## Gap between filled and empty levels and maximum atomic spin moment of nitrogen vacancies in crystals that contain nitrogen

Here we give the gap between filled and empty levels and maximum atomic spin moment of 18 nitrogen vacancies in crystals that contain nitrogen. The values come from r2SCAN calculations in VASP. Before these calculations, all structures had been relaxed with PBEsol.

\begin{tabular}{lrrrr}
\hline
crystal & crystal structure & defect & gap between filled and empty levels (eV) & max. spin moment of an atom (μB) \\
\hline
AlBN2 & P3m1 & N vacancy (next to 1 Al and 3 B), −1\% biaxial strain in the (0001) plane, cell of 35 atoms & 0.00 & 0.127 \\
ZnSiN2 & R3m & N vacancy (next to 3 Si and 1 Zn), −1.2\% biaxial strain in the (0001) plane, cell of 27 atoms & 0.00 & 0.110 \\
Ga3In2N5 & R3m & N vacancy (site 1 of 5), cell of 29 atoms & 0.00 & 0.161 \\
Sr2BBrN2 & R-3m & N vacancy, cell of 23 atoms & 0.00 & 0.093 \\
Ge3N4 & P6\_3/m & N vacancy (site 1 of 2), cell of 27 atoms & 0.00 & 0.136 \\
Zr3Si3N8 & R3 & N vacancy (next to 3 Si), cell of 27 atoms & 0.00 & 0.084 \\
Si3Ge3N8 & P-6 & N vacancy (next to 3 Ge), cell of 27 atoms & 0.00 & 0.142 \\
Al5GaN6 & P31m & N vacancy (site 2 of 3), cell of 35 atoms & 0.00 & 0.051 \\
Al2GaN3 & P6\_3mc & N vacancy (next to 3 Al and 1 Ga), cell of 47 atoms & 0.09 & 0.097 \\
HfGe5N8 & I-4 & N vacancy (next to 2 Ge and 1 Hf), cell of 27 atoms & 0.24 & 0.135 \\
Sc2Al3GaN6 & Cm & N vacancy (next to 1 Al, 1 Ga and 2 Sc), cell of 35 atoms & 0.51 & 0.132 \\
Si2GeN4 & Cc & N vacancy (site 1 of 4), cell of 27 atoms & 0.63 & 0.150 \\
HfSi5N8 & I-4 & N vacancy (next to 3 Si), cell of 27 atoms & 0.73 & 0.197 \\
YAl4GaN6 & Cm & N vacancy (site 1 of 6), cell of 35 atoms & 0.74 & 0.168 \\
ScAl5N6 & Cm & N vacancy (site 2 of 6), cell of 35 atoms & 0.75 & 0.179 \\
Si5GeN8 & I-4 & N vacancy (next to 1 Ge and 2 Si), cell of 27 atoms & 0.82 & 0.177 \\
Si2N2O & Cmc2\_1 & N vacancy, cell of 29 atoms & 1.32 & 0.181 \\
LiNO3 & R-3c & N vacancy, cell of 39 atoms & 1.77 & 0.368 \\
\hline
\end{tabular}

As a rule, the gap between filled and empty levels is larger where the maximum atomic spin moment is larger. The rule does not always hold. Among the departures from this tendency is the N vacancy in Ga3In2N5. Its maximum atomic spin moment of 0.161 μB exceeds the 0.132 μB of the N vacancy in Sc2Al3GaN6, whereas its gap between filled and empty levels (0.00 eV) is smaller than the 0.51 eV found for the N vacancy in Sc2Al3GaN6. A further case does not fit either. For the N vacancy in Ge3N4 the maximum atomic spin moment is 0.136 μB, and for the N vacancy in Al2GaN3 it is 0.097 μB. The maximum atomic spin moment of the N vacancy in Ge3N4 is therefore larger. Its gap between filled and empty levels, however, is smaller: 0.00 eV for the N vacancy in Ge3N4 and 0.09 eV for the N vacancy in Al2GaN3.